The table lists the band gap and volume per atom of 19 crystals of space group I4/mcm that contain oxygen, as calculated with r2SCAN in the unnamed code.

```
crystal,band gap (eV),volume per atom (Å³)
EuTiO3,0.000,11.787
Ba3AlO5,0.000,16.905
SrRuO3,0.000,12.130
LaTiO3,0.000,12.189
ScGaO3,0.000,11.846
Ba3GaO5,0.000,17.185
AlGaO3,1.135,9.361
SrTaNO2,1.208,12.945
ScBiO3,1.291,12.989
GaBiO3,1.785,11.511
AlBiO3,2.053,10.704
SrSnO3,2.553,13.246
HfPbO3,2.636,13.908
MgHfO3,2.753,12.229
ScAlO3,3.223,9.336
LuScO3,3.463,12.082
YScO3,3.464,12.327
BaZrO3,3.743,14.867
YAlO3,4.213,10.039
```

A mean band gap of 0.730 eV is found for the 4 crystals that contain gallium, compared with 2.040 eV for the remainder. The band gap and the volume per atom do not appear to be related in any clear way here.